**Point defects in crystals that contain lead: change in volume per atom and distance to the site's neighbours**

The table lists the change in volume per atom and distance to the site's neighbours of 10 point defects in crystals that contain lead, calculated with r2SCAN+rVV10 in the unnamed plane-wave code.

\begin{tabular}{lrrrr}
\hline
crystal & crystal structure & defect & change in volume (\%) & mean distance to neighbours (Å) \\
\hline
PbSe & rock salt & Ta-doped, cell of 32 atoms & -2.13 & 2.72 \\
SnPb3O4 & I4mm & Sb-doped, cell of 32 atoms & -2.09 & 2.07 \\
MgPbTeSe & R3m & Ga-doped, cell of 28 atoms & -1.49 & 3.09 \\
Pb4SeS3 & Cmmm & 6.25\% Al, +1.5\% biaxial strain in the (001) plane & -1.45 & 2.64 \\
Al2PbO4 & Ama2 & Si-doped, cell of 42 atoms & -0.58 & 1.63 \\
Ti3PbO8 & Cmmm & In-doped, cell of 48 atoms & -0.32 & 2.14 \\
PbTiO3 & P4mm & Cu-doped, cell of 40 atoms & -0.11 & 1.95 \\
PbSbS2Br & C2/m & As-doped, cell of 30 atoms & 0.21 & 2.82 \\
Ba2HfPbO6 & P4/mmm & F-doped, cell of 40 atoms & 1.94 & 2.26 \\
PbO2 & Pbcn & S-doped, cell of 24 atoms & 4.76 & 2.50 \\
\hline
\end{tabular}

Ga-doped MgPbTeSe has the largest distance to the site's neighbours in the table, 3.09 Å, and Si-doped Al2PbO4 has the smallest distance to the site's neighbours, 1.63 Å. No clear trend links the distance to the site's neighbours to the change in volume per atom across these crystals. The 6 crystals that contain oxygen have a mean distance to the site's neighbours of 2.09 Å, the others a mean of 2.82 Å.